# Computed longitudinal speed of sound and Young's modulus for crystals that contain fluorine

Using PBE in VASP 6.6.1, we calculated the longitudinal speed of sound and Young's modulus of 10 crystals that contain fluorine, and the results are listed below.

```
crystal,longitudinal speed of sound (km/s),Young's modulus (GPa)
ZnF2 (rutile),5.550,92
RbMnF3 (cubic perovskite),4.923,74
Na2ClF (P4/mmm),4.910,45
KPdF3 (cubic perovskite),4.754,54
NaInF4 (R-3m),4.558,62
SrPbF4 (R-3m),4.155,71
Rb2NaYF6 (Fm-3m),4.032,48
PbF2 (fluorite),3.602,62
CsTlF3 (cubic perovskite),3.243,42
Cs2GeF6 (Fm-3m),2.434,16
```

For Young's modulus, the extremes are ZnF2 (92 GPa), with the highest value, and Cs2GeF6 (16 GPa), with the lowest value. In most cases, the crystals with a higher longitudinal speed of sound also show a higher Young's modulus. Exceptions exist. Take Na2ClF: its longitudinal speed of sound, 4.910 km/s, is higher than that of PbF2, 3.602 km/s. Yet its Young's modulus, 45 GPa, is lower than that of PbF2, 62 GPa.